## Calculated maximum shift of a host atom and defect formation energy of point defects in crystals that contain antimony

Included here are 7 point defects in crystals that contain antimony, each with its maximum shift of a host atom and defect formation energy. The calculations were carried out in UPET at the PET-OMAD-S+D3(BJ) level.

```
crystal    crystal structure                                             defect  max. shift of a host atom (Å)  defect formation energy (eV)
Al3Ga2Sb5                R3m  Ga-on-Al antisite (site 1 of 3), cell of 30 atoms                           0.01                          -0.1
PtSbAs                 P2_13                Sb-on-As antisite, cell of 48 atoms                           0.12                           0.2
GaB3SbAs3               Pmm2          B vacancy (site 2 of 3), cell of 31 atoms                           0.17                           0.6
Sb4Te3S3                 R3m                   H interstitial, cell of 31 atoms                           0.36                           0.8
AlGaInSb3               P3m1                  Sb interstitial, cell of 25 atoms                           2.16                           1.8
Al4SbP3                   Cm                  Al interstitial, cell of 33 atoms                           0.21                           2.0
Sb2Se3                  R-3m                  Se interstitial, cell of 36 atoms                           1.16                           2.1
```

Across the set, maximum shift of a host atom ranges from 0.01 Å for the Ga-on-Al antisite in Al3Ga2Sb5 to 2.16 Å for the Sb interstitial in AlGaInSb3. Crystals with a larger maximum shift of a host atom generally also have a higher defect formation energy, although the pattern is not without exceptions. The trend does not hold for the H interstitial in Sb4Te3S3 and the Al interstitial in Al4SbP3. Although the H interstitial in Sb4Te3S3 has the larger maximum shift of a host atom of the two (0.36 Å versus 0.21 Å), its defect formation energy of 0.8 eV is lower than that of the Al interstitial in Al4SbP3 (2.0 eV). Every defect in this data set is neutral, and the energies assume that atoms are exchanged with the pure elements.